### Calculated elastic constant C44, mean nearest-neighbour distance, shear modulus and density of crystals that contain ytterbium

We look at 6 crystals that contain ytterbium. The table gives their elastic constant C44, mean nearest-neighbour distance, shear modulus and density. The values were calculated in MACE 0.3.16 with MACE-MPA-0.

```json
[
  {"crystal": "YbLaTi2O6 (P4/mmm)", "C44 (GPa)": 60.23, "mean nearest-neighbour distance (Å)": 2.100, "shear modulus (GPa)": 80.59, "density (g/cm³)": 7.06},
  {"crystal": "YbLuAl2O6 (P-3m1)", "C44 (GPa)": 80.45, "mean nearest-neighbour distance (Å)": 1.937, "shear modulus (GPa)": 64.30, "density (g/cm³)": 7.10},
  {"crystal": "YbGdAl2O6 (P-3m1)", "C44 (GPa)": 74.06, "mean nearest-neighbour distance (Å)": 1.945, "shear modulus (GPa)": 55.27, "density (g/cm³)": 6.52},
  {"crystal": "Yb3SnO (Pm-3m)", "C44 (GPa)": 60.77, "mean nearest-neighbour distance (Å)": 2.594, "shear modulus (GPa)": 54.68, "density (g/cm³)": 9.88},
  {"crystal": "YbLaAl2O6 (P-3m1)", "C44 (GPa)": 63.99, "mean nearest-neighbour distance (Å)": 1.959, "shear modulus (GPa)": 39.67, "density (g/cm³)": 5.95},
  {"crystal": "RbYb2TlSe2S2 (R3m)", "C44 (GPa)": 7.96, "mean nearest-neighbour distance (Å)": 2.885, "shear modulus (GPa)": 7.12, "density (g/cm³)": 6.37}
]
```

The elastic constant C44 ranges from 7.96 GPa for RbYb2TlSe2S2 to 80.45 GPa for YbLuAl2O6. There is a trend. A larger mean nearest-neighbour distance tends to go with a lower elastic constant C44. The trend has exceptions. One is Yb3SnO. Its mean nearest-neighbour distance is 2.594 Å, above the 2.100 Å of YbLaTi2O6. But its elastic constant C44, 60.77 GPa, is higher than the 60.23 GPa of YbLaTi2O6. The mean elastic constant C44 is 72.83 GPa for the 3 crystals that contain aluminium. For the others it is 42.99 GPa.